**Niobium vacancies: calculated outward shift of the neighbours and density of states near the Fermi level**

What follows is a table of 9 niobium vacancies with their outward shift of the neighbours and density of states near the Fermi level, each value calculated with PBE in VASP 6.6.1.

```
crystal,crystal structure,defect,mean outward shift of neighbours (Å),DOS within 0.4 eV of the Fermi level (states/eV per atom)
Ta2NbN3,Pmc2_1,"Nb vacancy, cell of 23 atoms",0.104,0.249
TaNb2N3,P-6m2,"Nb vacancy, cell of 23 atoms",0.087,0.306
TaNbN2,Cm,"Nb vacancy (6-fold site), cell of 23 atoms",0.087,0.248
Zr3NbC4,R-3m,"Nb vacancy, cell of 31 atoms",0.087,0.282
Hf2TaNbN4,P3m1,"Nb vacancy, cell of 31 atoms",0.069,0.309
Ti2TaNbC4,P2/m,"Nb vacancy, cell of 31 atoms",0.046,0.281
NbVC2,R-3m,"Nb vacancy, cell of 27 atoms",-0.003,0.401
NbW2,I4/mmm,"Nb vacancy, cell of 26 atoms",-0.029,0.653
NbH2,fluorite,"Nb vacancy, cell of 47 atoms",-0.035,0.367
```

The density of states near the Fermi level tends to move opposite to the outward shift of the neighbours, in the sense that crystals whose outward shift of the neighbours is larger mostly have a lower density of states near the Fermi level. The Nb vacancy in TaNb2N3 and the Nb vacancy in Ti2TaNbC4 go against the trend. With an outward shift of the neighbours of 0.087 Å, the Nb vacancy in TaNb2N3 lies above the Nb vacancy in Ti2TaNbC4 at 0.046 Å, while its density of states near the Fermi level is higher, at 0.306 states/eV per atom against 0.281 states/eV per atom. Among the crystals that contain tantalum, of which there are 5, the mean density of states near the Fermi level comes to 0.279 states/eV per atom. The other crystals have a mean of 0.426 states/eV per atom. The highest density of states near the Fermi level belongs to the Nb vacancy in NbW2 and the lowest density of states near the Fermi level belongs to the Nb vacancy in TaNbN2, with values of 0.653 states/eV per atom and 0.248 states/eV per atom.